# Density of states near the Fermi level and work function of selected films with (10-10) faces that contain aluminium

Calculated values of density of states near the Fermi level and work function are tabulated for 6 films with (10-10) faces that contain aluminium. The method is HSE06 and the unnamed program. The geometries used here come from relaxations with r2SCAN.

| crystal | crystal structure | film | DOS within 0.2 eV of the Fermi level (states/eV per atom) | work function (eV) |
|---|---|---|---|---|
| Zn2Al7(10-10) | P-31m | 4.2 Å | 0.37 | 4.330 |
| Nb2Al3Cu(10-10) | P6_3/mmc | 13.3 Å | 0.31 | 4.173 |
| Ti3Al2Mo(10-10) | P-3m1 | 7.7 Å | 0.55 | 3.998 |
| Hf2AlN(10-10) | P6_3/mmc | 13.7 Å | 0.45 | 3.868 |
| Nb2Al3Ni(10-10) | P6_3/mmc | 13.3 Å | 0.39 | 4.142 |
| Ta2AlC(10-10) | P6_3/mmc | 8.0 Å | 0.40 | 4.277 |

Ti3Al2Mo(10-10) has the highest density of states near the Fermi level in the table (0.55 states/eV per atom) and Nb2Al3Cu(10-10) the lowest (0.31 states/eV per atom). On the whole, the density of states near the Fermi level is lower where the work function is larger. The tendency does not hold for Zn2Al7(10-10) and Nb2Al3Cu(10-10). Although Zn2Al7(10-10) has the larger work function of the two (4.330 eV, 4.173 eV), its density of states near the Fermi level of 0.37 states/eV per atom is higher than the 0.31 states/eV per atom of Nb2Al3Cu(10-10).